Mean nearest-neighbour distance and density of crystals of two elements

We calculated the mean nearest-neighbour distance and density of 9 crystals of two elements with TPSS, running the calculations in VASP. The table gathers the results. Note the difference in origin: the mean atomic mass follows from the formula, not from the calculations.

```
crystal   structure  mean nearest-neighbour distance (Å)  mean atomic mass (u)  density (g/cm³)
CaSn3    Cu3Au type                                 3.35                 99.05            6.165
In7Bi         P-6m2                                 3.34                126.59            7.730
BaSb2        P6/mmm                                 3.26                126.95            5.845
TaNb3         Pm-3n                                 2.73                114.92           10.286
Nb3Sb         Pm-3n                                 2.72                100.12            9.004
NbN       NiAs type                                 2.25                 53.46            7.984
Ni3S2           R32                                 2.25                 48.04            6.024
SnO2           Pbca                                 2.07                 50.24            6.381
YC6           Pm-3m                                 1.54                 23.00            3.897
```

Sort the rows by mean atomic mass and the mean nearest-neighbour distance mostly climbs along with it, so a higher mean atomic mass usually means a larger mean nearest-neighbour distance. Not every pair follows this rule. BaSb2 has a higher mean atomic mass than CaSn3 (126.95 u against 99.05 u), yet its mean nearest-neighbour distance is smaller: 3.26 Å against 3.35 Å. Start by finding the ends of the range. CaSn3 has the largest mean nearest-neighbour distance in the table, 3.35 Å, and YC6 has the smallest mean nearest-neighbour distance, 1.54 Å.